Computed elastic constant C44 and basal-plane lattice thermal conductivity at 300 K for crystals that contain arsenic

The elastic constant C44 and basal-plane lattice thermal conductivity at 300 K in this table came from PET-MAD-S 1.6 calculations run in UPET 0.3.1, one for each of the 10 crystals that contain arsenic.

| crystal | C44 (GPa) | basal-plane lattice thermal conductivity at 300 K (W/(m K)) |
|---|---|---|
| Al6SbAs3P2 (P3m1) | 32 | 40.6 |
| GaInSbAs (P3m1) | 23 | 10.3 |
| Al3Ga3Sb5As (P3m1) | 26 | 29.1 |
| In5SbAsP3 (R3m) | 23 | 13.7 |
| AlIn5As2P4 (P3m1) | 25 | 15.9 |
| In6SbAs3P2 (P3m1) | 22 | 12.7 |
| Ga7Sb6As (R3m) | 28 | 23.5 |
| GaIn2SbAs2 (P3m1) | 23 | 10.9 |
| Al2BAsP2 (P3m1) | 54 | 64.5 |
| AlIn4As2P3 (R3m) | 27 | 22.0 |

When we lined up elastic constant C44 against basal-plane lattice thermal conductivity at 300 K, the crystals with a higher elastic constant C44 mostly had a higher basal-plane lattice thermal conductivity at 300 K too, though not in every case. One exception was GaInSbAs against In6SbAs3P2. GaInSbAs had the higher elastic constant C44 (23 GPa against 22 GPa), yet its basal-plane lattice thermal conductivity at 300 K was lower, 10.3 W/(m K) against 12.7 W/(m K). We grouped together the 6 crystals that contain indium. Their elastic constant C44 averaged 24 GPa, while the other crystals averaged 35 GPa.